Below are the Fermi velocity and density of 9 elemental crystals. All values were calculated with RPBE+D3, using GPAW.

| crystal | structure | mean Fermi velocity (×10⁵ m/s) | density (g/cm³) |
|---|---|---|---|
| As | Pm-3m | 16.596 | 6.205 |
| Sb | P6/mmm | 15.048 | 7.074 |
| Sn | P6/mmm | 13.795 | 7.007 |
| Na | hcp | 10.406 | 0.998 |
| Au | fcc | 13.322 | 17.771 |
| Lu | hcp | 2.921 | 9.969 |
| Li | hcp | 7.696 | 0.572 |
| Sb | Pm-3m | 15.956 | 6.892 |
| Au | bcc | 13.631 | 17.632 |

Highest value of density: Au (fcc), 17.771 g/cm³. Lowest value: Li, 0.572 g/cm³. No clear connection between the Fermi velocity and the density can be seen here. The Fermi velocity is almost equal for Sn and Au (bcc), at 13.795 ×10⁵ m/s and 13.631 ×10⁵ m/s. Their density differs clearly: 7.007 g/cm³ against 17.632 g/cm³.